Below are the minimum optical phonon frequency, band gap and density of 10 crystals that contain chlorine. The calculations used LDA as implemented in SIESTA 5.4.2.

```
crystal            min. optical phonon at Γ (cm⁻¹)  band gap (eV)  density (g/cm³)
CuAu2Br2Cl (P3m1)                              -61          0.000             9.27
KIn2Cl3 (Immm)                                 -49          1.865             3.56
Sn2NCl (P-4m2)                                 -44          0.000             5.71
Cs2Pb2Br3Cl3 (Cm)                              -38          1.925             4.67
Mg2BrCl3 (P3m1)                                 31          4.601             2.96
WPCl (P-6m2)                                    33          0.000             8.45
PbBiClO2 (Cmcm)                                 73          1.775             8.53
LiCl (wurtzite)                                 77          5.757             1.82
Ni2NCl (P-4m2)                                 140          0.000             5.80
SrCl2 (fluorite)                               160          5.419             3.38
```

Compared pair by pair, the crystal whose band gap is larger usually has the lower density. PbBiClO2 and Sn2NCl run counter to this tendency. The band gap of PbBiClO2 (1.775 eV) exceeds that of Sn2NCl (0.000 eV), whereas the density of PbBiClO2 (8.53 g/cm³) is higher than that of Sn2NCl (5.71 g/cm³). CuAu2Br2Cl has the highest density in the table, 9.27 g/cm³, and LiCl has the lowest density, 1.82 g/cm³.

With LDA, calculated band gaps tend to come out smaller than measured values. With LDA, volumes tend to come out slightly too small, which makes the densities slightly too high. Read a negative phonon frequency in this table as an imaginary one. An imaginary frequency means that this form of the structure is not stable. Whether all of these crystals can be made is not shown by such calculations. Some exist only on paper.